### Density and volume per atom of crystals that contain gold

We calculate the density and volume per atom of 14 crystals that contain gold with PET-OMat-S in UPET, and the following table reports the results. Unlike the other columns, the mean atomic mass requires no calculation, since the formula determines it.

```
crystal            density (g/cm³)  mean atomic mass (u)  volume per atom (Å³)
ScAuSi (P-6m2)               8.340                 90.00                17.920
Y3Au3Se5S (R3)               6.495                107.05                27.366
AuSe2 (Pnnm)                 7.209                118.30                27.249
Cu3Au3Sn2 (Amm2)            12.079                127.37                17.511
In2AuSb3 (P-3m1)             8.003                131.98                27.385
AgAuPdSn (Pm)               11.970                132.49                18.380
AgAuSn2 (P-3m1)              9.331                135.56                24.124
In2Au3Sb5 (R3m)              7.356                142.94                32.268
InCuAu2 (Pmmm)              13.596                143.08                17.475
AuSn2 (I4/mmm)               9.920                144.80                24.237
InAgAu2 (F222)              13.560                154.16                18.878
Ag5AuPt6 (I4/mmm)           15.938                158.90                16.556
Ag2AuPt3 (P4/mmm)           16.650                166.33                16.588
Ag2Au3Pt5 (P1)              17.801                178.21                16.624
```

For the volume per atom, In2Au3Sb5 marks the upper end of the table at 32.268 Å³, and Ag5AuPt6 marks the lower end at 16.556 Å³. Crystals with a larger volume per atom mostly have a lower density. In2AuSb3 and AuSe2 depart from the trend. With a volume per atom of 27.385 Å³, In2AuSb3 exceeds AuSe2 (27.249 Å³), yet the density of In2AuSb3, 8.003 g/cm³, is higher than that of AuSe2, 7.209 g/cm³. The larger volume per atom of In2AuSb3 would by itself make it less dense than AuSe2. Its heavier atoms reverse this: they average 131.98 u, while those of AuSe2 average 118.30 u. The mean volume per atom is 16.589 Å³ among the 3 crystals that contain platinum and 22.981 Å³ among the others.